Computed formation energy, elastic constant C11 and elastic constant C13 for a set of crystals that contain bromine

Table 1 gives calculated values of formation energy, elastic constant C11 and elastic constant C13 for 14 crystals that contain bromine. The calculations used PET-OMat-S and were run in UPET.

```
crystal              formation energy (eV/atom)  C11 (GPa)  C13 (GPa)
MgCuAsBr (P4/mmm)                         -0.29       45.1       32.3
CsLiBr2 (P4/nmm)                          -1.79       21.6        4.4
Ti2BrN (P-6m2)                            -0.92      287.8       31.3
Li5BrCl4 (I4/mmm)                         -1.89       57.8       20.0
Cu2Br3 (R-3c)                             -0.38       39.1       33.9
Cs4NbBiBr12 (R-3m)                        -1.45        9.8        2.0
CsRbSn2Br6 (P4/mmm)                       -1.34       43.7        6.8
Li4BrCl3 (R-3m)                           -1.88       57.7       13.3
MgCuPBr (P4/mmm)                          -0.26       63.1       42.3
NaHgBr2 (R-3m)                            -0.90       29.1       15.8
MgCuSbBr (P4/mmm)                         -0.23       46.1       23.6
Mg4CBr4 (I4/mmm)                          -0.75       49.8       32.6
Y2MgP2Br2 (R3m)                           -1.33       66.3       19.9
Fe2SbBr (R-3m)                             0.43       52.0       27.4
```

At 0.43 eV/atom, the formation energy of Fe2SbBr is the highest in the set. At -1.89 eV/atom, that of Li5BrCl4 is the lowest. In most cases, a higher formation energy goes with a higher elastic constant C13. One exception concerns CsRbSn2Br6 and Li5BrCl4. Of the two, CsRbSn2Br6 has the higher formation energy, at -1.34 eV/atom compared with -1.89 eV/atom. Its elastic constant C13 of 6.8 GPa is nevertheless lower than the 20.0 GPa found for Li5BrCl4. The tendency also fails for MgCuSbBr and Mg4CBr4. Of the two, MgCuSbBr has the higher formation energy, at -0.23 eV/atom, while Mg4CBr4 has -0.75 eV/atom. The elastic constant C13 of MgCuSbBr, at 23.6 GPa, is lower than that of Mg4CBr4, at 32.6 GPa. Consider the series MgCuPBr -0.26 eV/atom, MgCuAsBr -0.29 eV/atom, MgCuSbBr -0.23 eV/atom, in which one element descends a group of the periodic table. The formation energy follows no single direction from member to member. The mean formation energy is -1.85 eV/atom over the 3 crystals that contain lithium. Over all other crystals it is -0.67 eV/atom.